# Crystals with the zinc-blende structure: calculated heat capacity at 300 K, transverse speed of sound, entropy at 298 K and refractive index at 589 nm

For 6 crystals with the zinc-blende structure, the heat capacity at 300 K, transverse speed of sound, entropy at 298 K and refractive index at 589 nm were calculated with PBEsol using VASP 6.6.1, and the values are given below.

| crystal | isobaric heat capacity at 300 K (J/(K·mol of atoms)) | transverse speed of sound (km/s) | entropy at 298 K (J/(K·mol of atoms)) | refractive index at 589 nm |
|---|---|---|---|---|
| MgSe | 23.03 | 2.14 | 33.09 | 2.5 |
| ZnO | 20.12 | 2.61 | 22.61 | 2.1 |
| GaN | 17.80 | 4.18 | 16.40 | 2.5 |
| BAs | 17.19 | 4.95 | 15.84 | 3.5 |
| BP | 14.69 | 7.38 | 9.98 | 3.3 |
| SiC | 13.65 | 7.63 | 8.58 | 2.8 |

The refractive index at 589 nm ranges from 2.1 for ZnO to 3.5 for BAs. A tendency is seen for the heat capacity at 300 K to fall as the refractive index at 589 nm rises: a higher refractive index at 589 nm mostly goes with a lower heat capacity at 300 K. Against the trend, a higher refractive index at 589 nm is found for BAs than for SiC (3.5 and 2.8), whereas the heat capacity at 300 K of BAs is higher: 17.19 J/(K·mol of atoms), compared with 13.65 J/(K·mol of atoms).